### Crystals of space group P-42m that contain carbon, calculated formation energy and mean nearest-neighbour distance

The table below lists the formation energy and mean nearest-neighbour distance of 6 crystals of space group P-42m that contain carbon, calculated with PBE in GPAW. The mean atomic mass in the table was taken from the formula, not calculated.

\begin{tabular}{lrrr}
\hline
crystal & formation energy (eV/atom) & mean atomic mass (u) & mean nearest-neighbour distance (Å) \\
\hline
SiGe5C2 & 0.521 & 51.91 & 2.1802 \\
Si5SnC2 & 0.400 & 35.39 & 2.1131 \\
Si5Sn2C & 0.386 & 48.73 & 2.2106 \\
Si6SnC & 0.309 & 37.40 & 2.1781 \\
Si2Ge5C & 0.307 & 53.92 & 2.2382 \\
Si14GeC & 0.084 & 29.86 & 2.2419 \\
\hline
\end{tabular}

The formation energy and the mean nearest-neighbour distance mostly moved in opposite directions: where the formation energy was higher, the mean nearest-neighbour distance was usually smaller. SiGe5C2 and Si5SnC2 went against the tendency. The formation energy was higher for SiGe5C2 (0.521 eV/atom) than for Si5SnC2 (0.400 eV/atom), while the mean nearest-neighbour distance of SiGe5C2 (2.1802 Å) was larger than that of Si5SnC2 (2.1131 Å). Si14GeC came out with the largest mean nearest-neighbour distance, 2.2419 Å, while Si5SnC2 had the smallest mean nearest-neighbour distance, 2.1131 Å.